**Table of degree of spin polarisation near the Fermi level, density of states near the Fermi level and maximum atomic spin moment for crystals of space group Fm-3m**

The degree of spin polarisation near the Fermi level, density of states near the Fermi level and maximum atomic spin moment were calculated for 11 crystals of space group Fm-3m. The method is WC. The program is FLEUR MaX-R8.1. Relaxation of the structures was done earlier, with PBE.

```json
[
  {"crystal": "Ba2TaRuO6", "degree of spin polarisation (%)": 82.0, "DOS within 0.2 eV of the Fermi level (states/eV per atom)": 0.364, "max. spin moment of an atom (μB)": 0.69},
  {"crystal": "Sr2MgReO6", "degree of spin polarisation (%)": 61.4, "DOS within 0.2 eV of the Fermi level (states/eV per atom)": 0.390, "max. spin moment of an atom (μB)": 0.49},
  {"crystal": "Ba2LaIrO6", "degree of spin polarisation (%)": 74.6, "DOS within 0.2 eV of the Fermi level (states/eV per atom)": 0.392, "max. spin moment of an atom (μB)": 0.98},
  {"crystal": "Ba2ZnOsO6", "degree of spin polarisation (%)": 87.7, "DOS within 0.2 eV of the Fermi level (states/eV per atom)": 0.482, "max. spin moment of an atom (μB)": 1.01},
  {"crystal": "Ba2CaOsO6", "degree of spin polarisation (%)": 72.0, "DOS within 0.2 eV of the Fermi level (states/eV per atom)": 0.509, "max. spin moment of an atom (μB)": 0.94},
  {"crystal": "Mg7Ti", "degree of spin polarisation (%)": 41.6, "DOS within 0.2 eV of the Fermi level (states/eV per atom)": 0.598, "max. spin moment of an atom (μB)": 1.18},
  {"crystal": "CoPb2TeO6", "degree of spin polarisation (%)": 99.5, "DOS within 0.2 eV of the Fermi level (states/eV per atom)": 0.650, "max. spin moment of an atom (μB)": 2.54},
  {"crystal": "Fe3Si", "degree of spin polarisation (%)": 0.7, "DOS within 0.2 eV of the Fermi level (states/eV per atom)": 0.811, "max. spin moment of an atom (μB)": 2.50},
  {"crystal": "Ni7Pt", "degree of spin polarisation (%)": 76.5, "DOS within 0.2 eV of the Fermi level (states/eV per atom)": 1.638, "max. spin moment of an atom (μB)": 0.79},
  {"crystal": "Ni7Pd", "degree of spin polarisation (%)": 80.1, "DOS within 0.2 eV of the Fermi level (states/eV per atom)": 1.677, "max. spin moment of an atom (μB)": 0.74},
  {"crystal": "NaNdZr2O6", "degree of spin polarisation (%)": 99.4, "DOS within 0.2 eV of the Fermi level (states/eV per atom)": 1.770, "max. spin moment of an atom (μB)": 3.16}
]
```

Knowing the maximum atomic spin moment does not help to predict the degree of spin polarisation near the Fermi level in this set. Among the crystals, 7 contain oxygen. On average, their degree of spin polarisation near the Fermi level is 82.4 %. The remaining crystals average 49.7 %. The degree of spin polarisation near the Fermi level is highest for CoPb2TeO6 (99.5 %) and lowest for Fe3Si (0.7 %).